## Films that contain selenium and their computed minimum direct gap, electron affinity and ionisation energy

I calculated the minimum direct gap, electron affinity and ionisation energy of 8 films that contain selenium with PBEsol, using CP2K 2026.2, and put the results in the table below. All geometries had been relaxed with PBE before I ran these calculations.

| crystal | crystal structure | film | minimum direct gap (eV) | electron affinity (eV) | ionisation energy (eV) |
|---|---|---|---|---|---|
| SnSe(001) | rock salt | 6.0 Å | 0.7 | 3.57 | 4.24 |
| TeSe(100) | C2 | 22.0 Å | 0.7 | 4.74 | 5.33 |
| Cs2Se3(100) | Cmc2_1 | 16.2 Å | 0.8 | 3.56 | 4.37 |
| Cd6Te5Se(10-10) | P31m | 20.8 Å | 0.9 | 4.41 | 5.29 |
| NaBiSeS(100) | Pmn2_1 | 4.2 Å | 1.3 | 3.06 | 4.37 |
| Na3PSe4(001) | P-42_1c | 11.2 Å | 1.4 | 4.02 | 5.46 |
| SrSnSe2(11-20) | R-3m | 8.8 Å | 1.5 | 2.62 | 4.11 |
| MgZnSe2(11-20) | P3m1 | 6.2 Å | 2.4 | 3.59 | 5.96 |

The ionisation energy and the electron affinity follow each other fairly well: a higher ionisation energy mostly means a larger electron affinity, with some exceptions. One case that doesn't fit is MgZnSe2(11-20) compared with TeSe(100). The ionisation energy of MgZnSe2(11-20) is 5.96 eV and that of TeSe(100) is 5.33 eV, but the electron affinity of MgZnSe2(11-20) (3.59 eV) is smaller than the 4.74 eV of TeSe(100). Of all the entries, MgZnSe2(11-20) comes out with the highest ionisation energy (5.96 eV), while the lowest ionisation energy belongs to SrSnSe2(11-20) (4.11 eV).